## Computed elastic constant C12 and Young's modulus of crystals that contain aluminium

This file holds elastic constant C12 and Young's modulus for 7 crystals that contain aluminium. The values come from r2SCAN calculations run in the unnamed code.

| crystal | structure | C12 (GPa) | Young's modulus (GPa) |
|---|---|---|---|
| Al5CuRuW | P4/mmm | 136.6 | 267 |
| NbAlWC | P-6m2 | 89.9 | 324 |
| NbAl10W | P312 | 68.8 | 231 |
| Zr3Al | Pm-3n | 60.4 | 131 |
| ZnAl2SiAs4 | I-42m | 53.8 | 116 |
| AlGaInP3 | P6_3mc | 53.1 | 113 |
| ScAl3 | Cu3Au type | 44.2 | 183 |

As a rule of thumb, a higher elastic constant C12 comes with a higher Young's modulus in this table. Some crystals do not follow it. The trend does not hold for ZnAl2SiAs4 and ScAl3. Elastic constant C12: 53.8 GPa for ZnAl2SiAs4, 44.2 GPa for ScAl3. Young's modulus: 116 GPa for ZnAl2SiAs4, 183 GPa for ScAl3. So ZnAl2SiAs4 has the higher elastic constant C12, but its Young's modulus is lower. Some of these crystals exist only on paper. The calculations do not show which ones can be made.